Work function and density of states near the Fermi level in films with (001) faces

The table holds calculated work function and density of states near the Fermi level. It covers 7 films with (001) faces. The calculations used r2SCAN in VASP. A relaxation with PBEsol preceded these calculations.

```
crystal       crystal structure                    film  work function (eV)  DOS within 0.2 eV of the Fermi level (states/eV per atom)
TiCu2(001)                    –  9 Å, Cu at the surface                4.65                                                      0.622
AlCo(001)                 P2_13                  11.4 Å                4.55                                                      0.937
Co4Ni(001)                 Immm                   6.1 Å                4.50                                                      0.870
NbCr2B3(001)                  –  9 Å, Nb at the surface                3.70                                                      0.628
Cu(001)                       –  7 Å, Cu at the surface                4.49                                                      0.306
Ta(001)                     bcc                  11.5 Å                3.85                                                      0.921
Ti(001)                     fcc                   8.1 Å                4.12                                                      1.613
```

There is no clear link between the density of states near the Fermi level and the work function in these data. TiCu2(001) and NbCr2B3(001) have nearly the same density of states near the Fermi level: 0.622 states/eV per atom and 0.628 states/eV per atom. Their work function differs clearly: 4.65 eV and 3.70 eV. Of all entries, Ti(001) has the highest density of states near the Fermi level: 1.613 states/eV per atom. At the other end is Cu(001), with 0.306 states/eV per atom.